This table brings together 14 films that contain phosphorus and reports their band gap, ionisation energy and electron affinity, which we compute with HSE06@PBE in GPAW. A prior relaxation with r2SCAN supplies the crystal structures for these calculations.

```
crystal            crystal structure    film  band gap (eV)  ionisation energy (eV)  electron affinity (eV)
Cs4CdAsP(11-20)                  R3m  15.5 Å            1.0                     2.7                   1.763
Ba2PCl(11-20)                   R-3m   6.9 Å            1.2                     3.3                   2.051
Al2InP3(100)                    Imm2   5.9 Å            1.3                     5.9                   4.667
Al2GaInSb2P2(010)                 Cm   8.3 Å            1.5                     5.0                   3.498
CdGeP2(110)                    I-42d   8.1 Å            1.6                     5.8                   4.207
GaInP2(11-20)                   P3m1   6.0 Å            1.8                     6.0                   4.177
MgGeP2(110)                    I-42d   8.2 Å            1.8                     5.8                   4.068
AlGa3As2P2(010)                   Cm   7.9 Å            1.8                     5.7                   3.826
Al2GaAs2P(11-20)                P3m1   7.9 Å            1.9                     5.8                   3.881
AlGa2AsP2(11-20)                P3m1   7.9 Å            1.9                     5.8                   3.878
Al2GaAsP2(11-20)                P3m1   7.8 Å            2.0                     5.9                   3.938
Al3Ga2P5(010)                     Cm   7.7 Å            2.1                     6.1                   3.961
GaIn3P4(010)                      Cm   4.1 Å            2.7                     6.1                   3.381
LuPO4(110)                  I4_1/amd   7.2 Å            6.3                     8.8                   2.447
```

The band gap ranges from 1.0 eV for Cs4CdAsP(11-20) to 6.3 eV for LuPO4(110). On the whole, the ionisation energy grows with the band gap: where the band gap is larger, the ionisation energy is mostly higher too. AlGa3As2P2(010) and Al2InP3(100) run against this trend: AlGa3As2P2(010) has the larger band gap (1.8 eV against 1.3 eV), yet its ionisation energy is lower, 5.7 eV against 5.9 eV. We also find the reverse behaviour for Al2GaAs2P(11-20) and GaInP2(11-20): the band gap of Al2GaAs2P(11-20) (1.9 eV) is larger than that of GaInP2(11-20) (1.8 eV), but the ionisation energy of Al2GaAs2P(11-20) (5.8 eV) is lower than that of GaInP2(11-20) (6.0 eV).